The following table holds the volume per atom and Poisson's ratio of 13 crystals that contain zirconium. The values come from calculations in the unnamed plane-wave code with PBE+D3(BJ). Not all of these crystals are necessarily possible to make. Calculations of this type cannot decide that, and some exist only on paper.

| crystal | volume per atom (Å³) | Poisson's ratio |
|---|---|---|
| ZrHf3Se8 (P-3m1) | 24.32 | 0.2041 |
| ZrHf2TeSeS4 (Cm) | 23.94 | 0.2059 |
| Zr3Se5S (Cm) | 23.96 | 0.2075 |
| Zr3Se4S2 (C2/m) | 23.62 | 0.2083 |
| Zr2Se3S (Cm) | 23.77 | 0.2085 |
| ZrHf2Te2S4 (C2/m) | 24.98 | 0.2115 |
| Zr2SeS3 (Cm) | 22.52 | 0.2136 |
| ZrSeS (P3m1) | 23.08 | 0.2164 |
| ZrHfSi2O8 (C2/m) | 12.55 | 0.2418 |
| ZrTi2SnTe8 (P2/m) | 28.09 | 0.2752 |
| ZrPtS4 (C2/m) | 20.30 | 0.2981 |
| ZrTe5 (Cmcm) | 32.21 | 0.3071 |
| ZrTe2 (Pa-3) | 29.41 | 0.3673 |

Within this table, knowing the Poisson's ratio of a crystal does not indicate its volume per atom.